**Calculated change in volume per atom and maximum gap near the Fermi level of boron-doped crystals**

For 17 boron-doped crystals, the change in volume per atom and maximum gap near the Fermi level were calculated with PBEsol using VASP, and the results are given in the table.

```
crystal	crystal structure	defect	change in volume (%)	max. gap near the Fermi level (eV)
SiO2	P3_121	B-doped, cell of 27 atoms	-3.727	5.492
Si3GeO8	C2	B-doped, cell of 24 atoms	-6.101	4.520
ZrHfSi2O8	I-4m2	B-doped, cell of 36 atoms	-1.579	4.478
CsCSN	Pnma	B-doped, cell of 32 atoms	-0.078	3.750
GaAl3N4	P3m1	B-doped, cell of 32 atoms	-3.595	3.228
Si2GeSnO8	P1	B-doped, cell of 24 atoms	-7.470	2.691
HfSi2SnO8	I-4m2	B-doped, cell of 36 atoms	-1.308	2.541
BeTeO4	I-4	B-doped, cell of 30 atoms	-2.778	2.410
Ge2SiN4	R3m	B-doped, cell of 28 atoms	-2.054	2.022
C	Ia-3	B-doped, cell of 32 atoms	0.750	1.877
Ge3N4	I-43d	B-doped, cell of 28 atoms	-3.715	1.869
ScZnInO4	R3m	B-doped, cell of 28 atoms	-0.657	1.770
LaCO	C2/m	B-doped, cell of 24 atoms	0.294	1.646
SiC	wurtzite	B-doped, −0.75% biaxial strain in the (0001) plane, cell of 36 atoms	0.812	1.621
Si3SnC4	R3m	B-doped, −0.5% biaxial strain in the (111) plane, cell of 32 atoms	0.063	1.223
Sr2SiCN4	C2/m	B-doped, cell of 32 atoms	0.461	1.145
Al4C3	R-3m	B-doped, −1.5% biaxial strain in the (0001) plane, cell of 28 atoms	1.222	0.582
```

In most cases, the change in volume per atom is smaller where the maximum gap near the Fermi level is larger. Counter to the trend, B-doped CsCSN shows a change in volume per atom of -0.078 %, which is larger than the -3.715 % found for B-doped Ge3N4, even though B-doped CsCSN has the larger maximum gap near the Fermi level (3.750 eV against 1.869 eV). The 4 crystals that contain germanium have a mean change in volume per atom of -4.835 %, compared with -0.778 % for the remaining crystals.